**Table of surface energy, net spin moment per atom and work function for films with (001) faces**

This table lists the surface energy, net spin moment per atom and work function of 7 films with (001) faces, as calculated with PBE in SIESTA 5.4.2.

<table>
<tr><th>crystal</th><th>crystal structure</th><th>film</th><th>surface energy (J/m²)</th><th>net moment per atom (μB)</th><th>work function (eV)</th></tr>
<tr><td>Fe(001)</td><td>bcc</td><td>4.3 Å</td><td>2.68</td><td>2.861</td><td>3.35</td></tr>
<tr><td>CrTe(001)</td><td>rock salt</td><td>14.3 Å</td><td>0.38</td><td>2.000</td><td>4.11</td></tr>
<tr><td>FeNi(001)</td><td>P2/m</td><td>6.2 Å</td><td>2.25</td><td>1.740</td><td>4.65</td></tr>
<tr><td>FeGe(001)</td><td>P2_13</td><td>7.0 Å</td><td>1.24</td><td>0.947</td><td>4.26</td></tr>
<tr><td>Ni(001)</td><td>fcc</td><td>14.1 Å</td><td>2.52</td><td>0.668</td><td>4.69</td></tr>
<tr><td>KMnS2(001)</td><td>C2/c</td><td>12.2 Å</td><td>0.56</td><td>0.600</td><td>4.49</td></tr>
<tr><td>VO2(001)</td><td>rutile</td><td>7.1 Å</td><td>1.37</td><td>0.198</td><td>4.66</td></tr>
</table>

Crystals with a larger net spin moment per atom mostly have a smaller work function. FeNi(001) and FeGe(001) go against this tendency. The net spin moment per atom of FeNi(001) is larger (1.740 μB against 0.947 μB), but its work function is larger (4.65 eV against 4.26 eV). The 3 crystals that contain iron have a mean net spin moment per atom of 1.849 μB, the others one of 0.867 μB.